We calculated the shear modulus and volume per atom for 19 crystals that contain bromine using PET-MAD-S 1.6+D3(BJ) in UPET 0.3.1, and the results are gathered in the table. No calculation is behind the mean atomic mass. It is fixed by the composition given in the formula.

```
crystal                  structure  shear modulus (GPa)  mean atomic mass (u)  volume per atom (Å³)
SnAs2H22C16Br6F2               P-1                  4.2                    20                  13.7
HgH4C3Br2N                     P-1                  5.4                    38                  15.2
Ti2BrN2Cl                     Pmm2                 30.8                    40                  17.4
LiAsBr4                       R-3m                 14.1                    67                  23.9
Ca4CBr4                     I4/mmm                 27.0                    55                  24.3
Cd2BrCl3                      P3m1                 11.3                    69                  25.6
Bi4S4BrCl3                      Pm                 12.1                    96                  26.2
Cd3Br2Cl4                      P-1                 10.9                    71                  26.2
Nb2Br5Cl3                       Cm                  8.5                    69                  27.5
Cd3Br5Cl                        Cm                 10.8                    86                  28.2
ZrHfBr3Cl5                      P1                  7.0                    69                  29.4
HfTiBr6Cl2                      P2                  6.1                    78                  29.9
ZrHfBr4Cl4                      P2                  7.4                    73                  29.9
La2Br5Cl                        Pm                 16.5                    89                  30.0
MgSn2Br6                     P-31m                 12.1                    82                  31.0
KLaBrCl3                       R3m                 11.5                    61                  31.0
ZrHfBr8                         P2                  7.9                    91                  32.1
Ba3CaBr8                     Pm-3m                  9.2                    91                  35.5
CsSnBr3           cubic perovskite                  9.9                    98                  38.8
```

The shear modulus spans a range from 4.2 GPa for SnAs2H22C16Br6F2 up to 30.8 GPa for Ti2BrN2Cl, which mark the lowest and highest values in the set. Knowing the shear modulus of a crystal here tells you little about its volume per atom, because the two do not track each other in any clear way.